Results for crystals that contain selenium: band gaps

In this round I calculated band gaps for 14 crystals that contain selenium using CP2K with LDA, and I list the values here. All structures were relaxed beforehand with PBE+D3(BJ), and I kept them fixed for the calculations reported here. I list the mean atomic mass for reference. It comes from the chemical formula, not from the calculations. The band gaps here come from LDA, which usually gives values smaller than measured ones.

| crystal | structure | band gap (eV) | mean atomic mass (u) |
|---|---|---|---|
| Sc4Te3Se3 | P2/m | 0.310 | 80.0 |
| NiSe | P4/nmm | 0.000 | 68.8 |
| ZrTiTe2Se2 | Pm | 0.000 | 92.0 |
| SnSeS | P3m1 | 0.219 | 76.6 |
| Ga3TeSe2 | Cm | 0.361 | 82.5 |
| GaInSe2 | P-3m1 | 0.173 | 85.6 |
| VSnSe4 | P-3m1 | 0.000 | 80.9 |
| VBiSe2O2 | P-6m2 | 0.000 | 75.0 |
| VSnSeS3 | P2_1/m | 0.000 | 57.5 |
| MoSeS | P6_3mc | 0.636 | 69.0 |
| GaIn2Se2S | Cm | 0.393 | 81.6 |
| Ga3Te2Se | Cm | 0.541 | 90.6 |
| Fe4Te3Se | P4mm | 0.000 | 85.6 |
| Mo2Se3S | P3m1 | 0.624 | 76.8 |

I looked for a trend between mean atomic mass and band gap but found none that is clear in these data. The mean atomic mass of Sc4Te3Se3, 80.0 u, is close to that of VSnSe4, 80.9 u. The band gap is not, since I get 0.310 eV and 0.000 eV.